Crystals that contain yttrium and their calculated minimum optical phonon frequency and band gap

This table reports calculated minimum optical phonon frequency and band gap for 14 crystals that contain yttrium. The calculations were made with LDA in CP2K.

```
crystal                   min. optical phonon at Γ (cm⁻¹)  band gap (eV)
YPO4 (I4_1/amd)                                     98.84           5.90
YAl2GaN4 (P3m1)                                     63.28           1.99
RbYS2 (R-3m)                                        86.07           1.97
YGaN2 (I4_1/amd)                                  -247.03           1.56
YHSe (P-6m2)                                       200.71           1.38
Y2GaInS6 (P-6m2)                                  -158.30           0.19
Y2Te2S (R-3m)                                       55.15           0.00
YB2 (P6/mmm)                                       358.73           0.00
YB6 (Pm-3m)                                        109.53           0.00
YInP2 (P4/mmm)                                      31.63           0.00
YTiO3 (cubic perovskite)                          -112.82           0.00
YSi2 (P6/mmm)                                      124.56           0.00
YSc2N3 (Immm)                                      158.86           0.00
YGa2 (P6/mmm)                                      -26.73           0.00
```

No clear trend links the band gaps in the table to the minimum optical phonon frequencies. The 4 crystals that contain gallium have a mean minimum optical phonon frequency of -92.20 cm⁻¹, and the others one of 111.13 cm⁻¹. Among these crystals, the minimum optical phonon frequency reaches its maximum of 358.73 cm⁻¹ for YB2 and its minimum of -247.03 cm⁻¹ for YGaN2. In the table below, a negative phonon frequency stands for an imaginary frequency. I take any such value to mean that the structure is not stable in this form.